## Films with (11-20) faces: work function and density of states near the Fermi level

Listed here are 12 films with (11-20) faces, each with its work function and density of states near the Fermi level as calculated in GPAW 26.7.0 at the PW91 level. Before these calculations, all structures were relaxed with PBE.

| crystal | crystal structure | film | work function (eV) | DOS within 0.2 eV of the Fermi level (states/eV per atom) |
|---|---|---|---|---|
| TaNbC2(11-20) | P-6m2 | 4.7 Å | 4.22 | 0.809 |
| Mn2BiSb(11-20) | P-6m2 | 8.4 Å | 4.25 | 0.572 |
| Si3Ge4C(11-20) | P3m1 | 5.7 Å | 4.75 | 0.253 |
| GaIr2Pb(11-20) | P-6m2 | 7.9 Å | 4.82 | 0.854 |
| Al4AuPd(11-20) | R-3m | 4.2 Å | 4.52 | 0.628 |
| PtAs2(11-20) | CdI2 type | 9.0 Å | 4.82 | 0.587 |
| ZnCd(11-20) | WC type | 7.3 Å | 4.08 | 0.448 |
| NbN(11-20) | WC type | 5.9 Å | 4.05 | 0.618 |
| PdPtTe2(11-20) | R3m | 8.0 Å | 4.91 | 0.623 |
| MoSiC2(11-20) | P3m1 | 9.4 Å | 4.56 | 0.402 |
| TaVC(11-20) | P3m1 | 7.6 Å | 3.61 | 0.793 |
| LuScBiSb(11-20) | R3m | 8.6 Å | 4.09 | 0.282 |

The work function ranges from 3.61 eV for TaVC(11-20) up to 4.91 eV for PdPtTe2(11-20). In this table the work function and the density of states near the Fermi level show no clear relation to each other. Although the work function of NbN(11-20) (4.05 eV) is almost equal to that of LuScBiSb(11-20) (4.09 eV), the two crystals differ markedly in density of states near the Fermi level: 0.618 states/eV per atom against 0.282 states/eV per atom.